## Computed mean nearest-neighbour distance and density in crystals of space group Imm2

The following 9 crystals of space group Imm2 are listed with their mean nearest-neighbour distance and density, as calculated with SevenNet-0+D3(BJ) in the program SevenNet. The column for mean atomic mass is derived from the formula rather than from the calculations.

```
crystal,mean nearest-neighbour distance (Å),mean atomic mass (u),density (g/cm³)
Al5Sb4As,2.58,69.69,4.18
NaLaZr2O6,2.16,44.03,5.35
Al2GaAsP2,2.37,43.43,3.44
ZnCd2Se3,2.52,87.85,5.49
ZrHfSi2O8,1.81,37.82,6.10
In5Sb4As,2.76,113.61,5.61
ZnCd2O3,2.07,56.37,6.23
Ga5Sb4As,2.58,91.06,5.51
AlB3N4,1.50,14.43,2.43
```

Among these crystals, the mean nearest-neighbour distance is largest for In5Sb4As and smallest for AlB3N4, at 2.76 Å and 1.50 Å respectively. As a rule, the crystals with the larger mean nearest-neighbour distance are also those whose mean atomic mass is higher. Al2GaAsP2 and ZnCd2O3 go against this tendency. The mean nearest-neighbour distance of Al2GaAsP2 is larger (2.37 Å against 2.07 Å), while its mean atomic mass is lower: 43.43 u against 56.37 u.